Computed density of states near the Fermi level, distance to the site's neighbours and change in volume per atom of germanium-doped crystals

The table lists 14 germanium-doped crystals with their density of states near the Fermi level, distance to the site's neighbours and change in volume per atom. We calculated these values with PBEsol, using VASP.

| crystal | crystal structure | defect | DOS within 0.4 eV of the Fermi level (states/eV per atom) | mean distance to neighbours (Å) | change in volume (%) |
|---|---|---|---|---|---|
| Al3Cu2Ir | Cmmm | Ge-doped, cell of 24 atoms | 0.276 | 2.770 | 0.70 |
| Sn | diamond | Ge-doped, cell of 32 atoms | 0.090 | 2.684 | -1.18 |
| Cu4SbAs | P4mm | Ge-doped, cell of 24 atoms | 0.297 | 2.629 | -0.16 |
| NbSiAs | P4/nmm | Ge-doped, cell of 24 atoms | 0.240 | 2.582 | 0.57 |
| Co3Sn2S2 | R-3m | Ge-doped, cell of 28 atoms | 0.545 | 2.533 | -1.27 |
| SrAl2Si2 | P-3m1 | Ge-doped, cell of 30 atoms | 0.179 | 2.511 | -0.08 |
| BaCuP | P6_3/mmc | Ge-doped, cell of 24 atoms | 0.295 | 2.458 | 1.42 |
| LuTiN2 | P4/mmm | Ge-doped, cell of 32 atoms | 0.292 | 2.434 | 4.21 |
| Hf4CN3 | Pm-3m | Ge-doped, cell of 32 atoms | 0.291 | 2.431 | 3.68 |
| CuAsS | Pnma | Ge-doped, cell of 24 atoms | 0.186 | 2.414 | -0.16 |
| SrMn2As2 | P-3m1 | Ge-doped, cell of 30 atoms | 0.800 | 2.409 | 0.20 |
| Ga2PN | R3m | Ge-doped, cell of 28 atoms | 0.141 | 2.334 | 0.58 |
| CaFe2As2 | I4/mmm | Ge-doped, cell of 25 atoms | 0.649 | 2.311 | 0.02 |
| Si4PbC5 | R3m | Ge-doped, cell of 40 atoms | 0.044 | 1.997 | 0.67 |

The density of states near the Fermi level spans from 0.044 states/eV per atom for Ge-doped Si4PbC5 to 0.800 states/eV per atom for Ge-doped SrMn2As2. The change in volume per atom and the density of states near the Fermi level show no clear relation in this table.